## Films that contain arsenic: surface energy, electron affinity and band gap

The table below gives the calculated surface energy, electron affinity and band gap of 13 films that contain arsenic, obtained with PBEsol in Quantum ESPRESSO.

| crystal | crystal structure | film | surface energy (J/m²) | electron affinity (eV) | band gap (eV) |
|---|---|---|---|---|---|
| InAs(110) | zinc blende | 8.6 Å | 0.54 | 4.1 | 0.834 |
| AlIn2SbAs2(11-20) | P3m1 | 8.6 Å | 0.46 | 4.0 | 0.970 |
| Al3AsP2(010) | Imm2 | 17.6 Å | 1.00 | 4.6 | 0.865 |
| In3Sb2As(11-20) | P3m1 | 4.5 Å | 0.38 | 3.7 | 1.181 |
| Al4GaAsP4(010) | Cm | 7.8 Å | 0.92 | 4.4 | 1.200 |
| Al2SbAs(11-20) | P3m1 | 4.2 Å | 0.54 | 3.8 | 1.657 |
| Al2AsP(100) | Pmn2_1 | 7.9 Å | 0.88 | 4.4 | 1.163 |
| Al3Ga2As4P(100) | I-4m2 | 4.0 Å | 0.65 | 3.8 | 1.682 |
| AlGa2As2P(11-20) | P3m1 | 4.0 Å | 0.63 | 3.8 | 1.716 |
| AgAsO2(001) | C2 | 12.6 Å | 0.33 | 2.9 | 2.231 |
| Ga2AsN(100) | Pmn2_1 | 7.1 Å | 0.65 | 4.0 | 1.269 |
| BaSrHgAs2(11-20) | P3m1 | 6.9 Å | 0.45 | 3.0 | 0.956 |
| Al3Ga2InAs6(010) | Cm | 18.3 Å | 0.74 | 4.3 | 0.816 |

At the top end, Al3AsP2(010) reaches a surface energy of 1.00 J/m², and at the bottom end AgAsO2(001) has 0.33 J/m². The electron affinity generally follows the surface energy: where one is higher, the other is usually larger. One exception is Al3Ga2As4P(100), whose surface energy of 0.65 J/m² is higher than the 0.54 J/m² of InAs(110), whilst its electron affinity, 3.8 eV, is smaller than 4.1 eV.